We calculated the work function and mean nearest-neighbour distance of 10 films with (110) faces with LDA, using CP2K. The table collects the results.

```
crystal	crystal structure	film	work function (eV)	mean nearest-neighbour distance (Å)
MgSc(110)	CsCl type	10.1 Å	3.92	3.0569
ScNi2Sb(110)	Heusler	4.4 Å	3.80	2.4673
YAl(110)	CsCl type	10.1 Å	3.56	3.0308
CoSi2(110)	fluorite	3.8 Å	4.98	2.2520
Sn(110)	–	12 Å, Sn at the surface	4.66	2.9625
PbS(110)	rock salt	10.4 Å	4.39	2.7916
MgIn(110)	P4/mmm	13.9 Å	4.12	3.1317
BAs(110)	zinc blende	5.1 Å	5.59	2.0221
TiN(110)	rock salt	9.0 Å	3.38	2.0182
Al(110)	–	10 Å, Al at the surface	4.05	2.7405
```

Sorting by work function does not bring the mean nearest-neighbour distance into any clear order. The work function ranges from 3.38 eV for TiN(110) up to 5.59 eV for BAs(110).